This table covers 19 point defects in crystals that contain arsenic. Its columns give the maximum shift of a host atom, outward shift of the neighbours and defect formation energy. The numbers come from MACE-MPA-0 calculations run in MACE.

```json
[
  {"crystal": "Ga6Sb2AsP3", "crystal structure": "C2", "defect": "As-on-Sb antisite, cell of 48 atoms", "max. shift of a host atom (Å)": 0.14, "mean outward shift of neighbours (Å)": -0.127, "defect formation energy (eV)": -0.515},
  {"crystal": "GaInAsP", "crystal structure": "Pm", "defect": "Ga vacancy (site 2 of 3), cell of 23 atoms", "max. shift of a host atom (Å)": 0.33, "mean outward shift of neighbours (Å)": -0.285, "defect formation energy (eV)": 2.341},
  {"crystal": "AlGa5As6", "crystal structure": "P3m1", "defect": "As vacancy (site 2 of 6), cell of 35 atoms", "max. shift of a host atom (Å)": 0.44, "mean outward shift of neighbours (Å)": -0.373, "defect formation energy (eV)": 2.872},
  {"crystal": "AlGa2AsP2", "crystal structure": "P3m1", "defect": "Al vacancy, cell of 23 atoms", "max. shift of a host atom (Å)": 0.35, "mean outward shift of neighbours (Å)": -0.301, "defect formation energy (eV)": 3.162},
  {"crystal": "TaNbAsP", "crystal structure": "Imm2", "defect": "Ta vacancy, cell of 35 atoms", "max. shift of a host atom (Å)": 0.12, "mean outward shift of neighbours (Å)": -0.058, "defect formation energy (eV)": 2.306},
  {"crystal": "Al4As3P", "crystal structure": "P-43m", "defect": "P vacancy, cell of 31 atoms", "max. shift of a host atom (Å)": 0.29, "mean outward shift of neighbours (Å)": -0.290, "defect formation energy (eV)": 3.623},
  {"crystal": "Nb2AsC", "crystal structure": "P6_3/mmc", "defect": "C vacancy, cell of 31 atoms", "max. shift of a host atom (Å)": 0.06, "mean outward shift of neighbours (Å)": 0.054, "defect formation energy (eV)": 1.412},
  {"crystal": "K2Be2AsP", "crystal structure": "P-6m2", "defect": "Be vacancy (next to 3 P), cell of 23 atoms", "max. shift of a host atom (Å)": 0.22, "mean outward shift of neighbours (Å)": 0.096, "defect formation energy (eV)": 1.988},
  {"crystal": "Al3In3SbAs5", "crystal structure": "Cm", "defect": "Al vacancy (site 2 of 3), cell of 35 atoms", "max. shift of a host atom (Å)": 0.40, "mean outward shift of neighbours (Å)": -0.259, "defect formation energy (eV)": 1.861},
  {"crystal": "Ga2In2Sb3As", "crystal structure": "Cm", "defect": "In-on-Ga antisite (next to 1 As and 3 Sb), cell of 32 atoms", "max. shift of a host atom (Å)": 0.14, "mean outward shift of neighbours (Å)": 0.134, "defect formation energy (eV)": 0.120},
  {"crystal": "In3AsP2", "crystal structure": "P3m1", "defect": "As vacancy, cell of 23 atoms", "max. shift of a host atom (Å)": 0.43, "mean outward shift of neighbours (Å)": -0.399, "defect formation energy (eV)": 1.919},
  {"crystal": "Ga2In2AsP3", "crystal structure": "R3m", "defect": "As vacancy, cell of 31 atoms", "max. shift of a host atom (Å)": 0.48, "mean outward shift of neighbours (Å)": -0.455, "defect formation energy (eV)": 1.279},
  {"crystal": "BaCu4As2", "crystal structure": "R-3m", "defect": "Ba vacancy, cell of 27 atoms", "max. shift of a host atom (Å)": 0.03, "mean outward shift of neighbours (Å)": -0.010, "defect formation energy (eV)": 2.237},
  {"crystal": "CaFe2As2", "crystal structure": "I4/mmm", "defect": "Ca vacancy, cell of 24 atoms", "max. shift of a host atom (Å)": 0.03, "mean outward shift of neighbours (Å)": -0.006, "defect formation energy (eV)": 2.665},
  {"crystal": "Ga3In2As5", "crystal structure": "R3m", "defect": "In-on-Ga antisite (site 3 of 3), cell of 40 atoms", "max. shift of a host atom (Å)": 0.15, "mean outward shift of neighbours (Å)": 0.119, "defect formation energy (eV)": 0.193},
  {"crystal": "AlIn5As6", "crystal structure": "P3m1", "defect": "In vacancy (site 5 of 5), cell of 35 atoms", "max. shift of a host atom (Å)": 0.35, "mean outward shift of neighbours (Å)": -0.342, "defect formation energy (eV)": 2.272},
  {"crystal": "SiGe5AsP5", "crystal structure": "–", "defect": "As-on-P antisite (site 3 of 5), sheet, cell of 36 atoms", "max. shift of a host atom (Å)": 0.07, "mean outward shift of neighbours (Å)": 0.011, "defect formation energy (eV)": -0.020},
  {"crystal": "GaInSbAs", "crystal structure": "P3m1", "defect": "In-on-Sb antisite (next to 3 Ga and 1 In), cell of 36 atoms", "max. shift of a host atom (Å)": 0.05, "mean outward shift of neighbours (Å)": -0.014, "defect formation energy (eV)": 0.914},
  {"crystal": "CoAs", "crystal structure": "Pnma", "defect": "Co-on-As antisite, cell of 32 atoms", "max. shift of a host atom (Å)": 0.11, "mean outward shift of neighbours (Å)": 0.019, "defect formation energy (eV)": 2.476}
]
```

Let us compare averages. The 5 crystals that contain aluminium have a mean maximum shift of a host atom of 0.37 Å. The rest have a mean maximum shift of a host atom of 0.17 Å. There is a tendency in the table. Crystals with a larger maximum shift of a host atom generally show a smaller outward shift of the neighbours. It holds for most crystals, but not necessarily for all. Here is one exception. The maximum shift of a host atom of the In-on-Ga antisite in Ga2In2Sb3As is 0.14 Å, and that of the Ba vacancy in BaCu4As2 is 0.03 Å. So the In-on-Ga antisite in Ga2In2Sb3As has the larger maximum shift of a host atom. But the outward shift of the neighbours of the In-on-Ga antisite in Ga2In2Sb3As is larger: 0.134 Å, compared with -0.010 Å for the Ba vacancy in BaCu4As2.